# A table of density, formation energy and mean nearest-neighbour distance for crystals that contain rhenium

This table lists the density, formation energy and mean nearest-neighbour distance of 14 crystals that contain rhenium. All values were calculated with r2SCAN+D3(BJ) in VASP.

```
crystal      structure  density (g/cm³)  formation energy (eV/atom)  mean nearest-neighbour distance (Å)
Ti2TaReS8         P2/m              5.2                      −1.184                                2.413
VReMo2S8          Imm2              5.4                      −1.011                                2.371
TaReSn2S8         P2/m              5.5                      −0.627                                2.449
ReWMo2S8          Pmm2              6.3                      −0.877                                2.391
ReMo2Se3S3          Cm              6.8                      −0.686                                2.427
ReMo3Te4S4          Pm              7.2                      −0.485                                2.519
NbReTe2S2        P-6m2              7.5                      −0.371                                2.595
ReWS4           P2_1/m              7.5                      −0.706                                2.384
TaReW2S8          P2/m              7.5                      −0.727                                2.417
ReMoTeSeS2        P3m1              7.7                      −0.492                                2.472
Re2Mo2Te5S3         Pm              7.9                      −0.357                                2.518
Re2W2SeS7           Pm              8.0                      −0.656                                2.395
ReWTe2S2         P-6m2              8.8                      −0.203                                2.556
Re2TeSeS2         P3m1              8.9                      −0.174                                2.459
```

For NbReTe2S2 the mean nearest-neighbour distance is 2.595 Å. No crystal in the table goes above that. For VReMo2S8 it is 2.371 Å, and none goes below. Now compare formation energy and mean nearest-neighbour distance. Crystals with a higher formation energy mostly have a larger mean nearest-neighbour distance as well. This is a tendency, not a strict rule. The trend does not hold for every pair. Compare ReWS4 with Ti2TaReS8. The formation energy of ReWS4 is −0.706 eV/atom, that of Ti2TaReS8 is −1.184 eV/atom. But the mean nearest-neighbour distance of ReWS4 is smaller, at 2.384 Å against 2.413 Å. Look also at Re2TeSeS2 and ReMo3Te4S4. Here Re2TeSeS2 has the higher formation energy of the two, with −0.174 eV/atom against −0.485 eV/atom. Still, its mean nearest-neighbour distance of 2.459 Å is smaller than the 2.519 Å found for ReMo3Te4S4.